**Volume per atom, density and band gap of crystals of space group P-43m that contain tellurium**

Below are volume per atom, density and band gap of 11 crystals of space group P-43m that contain tellurium. We calculated them with VASP 6.6.1 at the PBE level.

\begin{tabular}{lrrr}
\hline
crystal & volume per atom (Å³) & density (g/cm³) & band gap (eV) \\
\hline
PdTe5 & 40.78 & 5.052 & 0.00 \\
LaTe4 & 39.10 & 5.515 & 0.00 \\
Cd3Te5 & 38.96 & 5.196 & 0.00 \\
MgCd3Te4 & 35.83 & 5.051 & 1.01 \\
Mg3ZnTe4 & 33.24 & 4.051 & 1.79 \\
Mg3BeTe4 & 31.32 & 3.926 & 2.32 \\
Zn3CdTe4 & 31.07 & 5.471 & 0.89 \\
HgTe & 29.14 & 9.351 & 0.00 \\
MnBe3Te4 & 24.86 & 4.945 & 0.71 \\
Te4O & 24.65 & 7.092 & 0.00 \\
Be4TeSe3 & 18.84 & 4.413 & 2.03 \\
\hline
\end{tabular}

Crystals with a larger band gap mostly have a lower density. Zn3CdTe4 breaks the pattern when set beside PdTe5. Its band gap is larger (0.89 eV against 0.00 eV). Its density, however, is higher (5.471 g/cm³ against 5.052 g/cm³). Averaged over the 3 crystals that contain magnesium, the band gap is 1.71 eV. For the rest it is 0.45 eV.